**On the density and mean nearest-neighbour distance of crystals that contain molybdenum**

For 8 crystals that contain molybdenum, the density and mean nearest-neighbour distance were calculated in GPAW with PBE+D3(BJ), and the table collects the results. The mean atomic mass needed no calculation beyond the formula.

```
crystal,density (g/cm³),mean nearest-neighbour distance (Å),mean atomic mass (u)
TiNbMo2S8 (P3m1),4.574,2.4202,49.10
VMoSe2S2 (P3m1),5.645,2.4153,61.49
Mo4Se3S5 (Pm),5.947,2.4281,65.08
Mo2Se3S (P2_1/m),6.673,2.4626,76.81
WMo2Se3S3 (Cm),7.052,2.4412,78.76
WMoP2I2 (P-6m2),8.272,2.6157,99.26
W3MoSe8 (P-6m2),8.942,2.5320,106.60
W3MoTe6Se2 (Pm),9.227,2.6452,130.92
```

The mean nearest-neighbour distance ranged from 2.4153 Å for VMoSe2S2 to 2.6452 Å for W3MoTe6Se2. Crystals with a larger mean nearest-neighbour distance mostly had a higher mean atomic mass as well. A counterexample was TiNbMo2S8 compared with VMoSe2S2. Its mean nearest-neighbour distance of 2.4202 Å exceeded the 2.4153 Å of VMoSe2S2, but its mean atomic mass of 49.10 u was lower than the 61.49 u of VMoSe2S2.